Crystals of space group C2/c that contain oxygen compared by density, formation energy and volume per atom

For 10 crystals of space group C2/c that contain oxygen, we calculated the density, formation energy and volume per atom with PBEsol, using CP2K. The results are collected in the table that follows. It is worth keeping in mind that such calculations cannot tell whether every one of these crystals can be produced. Some of them are known only from theory.

```
crystal    density (g/cm³)  formation energy (eV/atom)  volume per atom (Å³)
LaNbO4               5.955                     −3.1827                 13.75
LuScTi2O7            4.773                     −3.3678                 13.53
YNbO4                5.582                     −3.2613                 12.19
YTaO4                7.656                     −3.4009                 12.07
Ta2O5                8.897                     −2.9787                 11.78
InCuW2O8             8.091                     −1.9057                 11.53
ScCuW2O8             7.455                     −2.3463                 11.22
GaCuW2O8             8.152                     −1.9497                 10.68
AlCuW2O8             7.822                     −2.1978                 10.37
V2O5                 4.253                     −2.2862                 10.15
```

The volume per atom and the formation energy are broadly linked in an inverse way, in that crystals with a larger volume per atom mostly show a lower formation energy. Compare LaNbO4 and YTaO4: the volume per atom is larger for LaNbO4 (13.75 Å³, against 12.07 Å³), while the formation energy is higher (−3.1827 eV/atom, against −3.4009 eV/atom). Likewise, when InCuW2O8 is compared with V2O5, the volume per atom is larger for InCuW2O8 (11.53 Å³, against 10.15 Å³ for V2O5), but the formation energy of InCuW2O8 is higher than that of V2O5, with −1.9057 eV/atom against −2.2862 eV/atom. The volume per atom ranges from 10.15 Å³ for V2O5 up to 13.75 Å³ for LaNbO4. The 4 crystals that contain tungsten have a mean volume per atom of 10.95 Å³, while the rest average 12.24 Å³.